## Point defects in crystals that contain aluminium: gap between filled and empty levels and maximum atomic spin moment

The table lists the gap between filled and empty levels and maximum atomic spin moment of 9 point defects in crystals that contain aluminium. All values were calculated with r2SCAN+rVV10 in the unnamed plane-wave code. Before these calculations, all structures had been relaxed with PBE.

| crystal | crystal structure | defect | gap between filled and empty levels (eV) | max. spin moment of an atom (μB) |
|---|---|---|---|---|
| Al5AsP4 | R3m | Al vacancy (site 3 of 5), cell of 69 atoms | 0.267 | 0.293 |
| Cr4AlCuS8 | F-43m | Cd-doped, cell of 28 atoms | 0.000 | 2.766 |
| AlGa5As6 | R3 | As-on-Al antisite, cell of 48 atoms | 0.163 | 0.000 |
| Sc4AlInN6 | C2/m | Cd-doped, cell of 24 atoms | 0.028 | 0.186 |
| YSc2Al2InN6 | P1 | 8.33% C | 0.825 | 0.401 |
| AlFe2BiO6 | R3 | Bi vacancy, cell of 39 atoms | 0.000 | 3.746 |
| Al3Ga2InN6 | P1 | Fe-doped, cell of 36 atoms | 1.972 | 3.624 |
| LuYAl2O6 | Imm2 | Lu vacancy, cell of 39 atoms | 0.050 | 0.604 |
| Al3As2P | Imm2 | As vacancy, cell of 29 atoms | 0.326 | 0.068 |

Splitting the table helps here. The 3 crystals that contain indium average 0.942 eV in gap between filled and empty levels, and the rest average 0.134 eV. No clear trend links the gap between filled and empty levels to the maximum atomic spin moment here.